### Point defects in crystals that contain yttrium: maximum atomic spin moment and maximum gap near the Fermi level

The table lists maximum atomic spin moment and maximum gap near the Fermi level for 16 point defects in crystals that contain yttrium, calculated with PBE in CP2K 2026.2. The geometries of the crystals come from an earlier relaxation with r2SCAN.

| crystal | crystal structure | defect | max. spin moment of an atom (μB) | max. gap near the Fermi level (eV) |
|---|---|---|---|---|
| LaYAl2O6 | R32 | Zr-doped, cell of 40 atoms | 0.926 | 3.90 |
| YScTa2O8 | P2 | Hf-doped, cell of 48 atoms | 0.174 | 4.17 |
| YScAl4N6 | Cm | C-doped, cell of 36 atoms | 0.673 | 1.51 |
| LaYGeO5 | Pc | H interstitial, cell of 33 atoms | 0.496 | 2.38 |
| YSc3Al2N6 | Cm | 16.7% C | 0.686 | 1.40 |
| LuYTa2O8 | C2 | far pair of N dopants, cell of 24 atoms | 0.000 | 3.42 |
| YAlO3 | R32 | 12.5% Ti | 0.877 | 2.92 |
| LaYTa2O8 | C2 | Ta vacancy (site 1 of 2), cell of 23 atoms | 0.398 | 3.00 |
| YSc4Al2N7 | Cm | Sc vacancy (site 4 of 4), cell of 41 atoms | 0.179 | 0.90 |
| LaYNb2O8 | C2 | Nb vacancy (site 2 of 2), cell of 23 atoms | 0.398 | 2.44 |
| Y2O3 | R-3c | Li interstitial, cell of 31 atoms | 0.474 | 3.75 |
| YTaO4 | P2/c | Y vacancy, cell of 23 atoms | 0.589 | 3.00 |
| LaYP2O8 | I-4m2 | P vacancy (site 1 of 2), cell of 35 atoms | 0.378 | 2.54 |
| YNbO4 | P2/c | Y vacancy, cell of 23 atoms | 0.570 | 2.45 |
| Y2ScInN4 | Cm | 25% Ba | 0.401 | 0.83 |
| YScSiO5 | C2 | Cl-doped, cell of 32 atoms | 0.488 | 4.04 |

Of all the entries, Zr-doped LaYAl2O6 reaches the largest maximum atomic spin moment and LuYTa2O8 (far pair of N dopants) the smallest, with 0.926 μB and 0.000 μB respectively. The maximum gap near the Fermi level and the maximum atomic spin moment vary largely independently of one another across the table.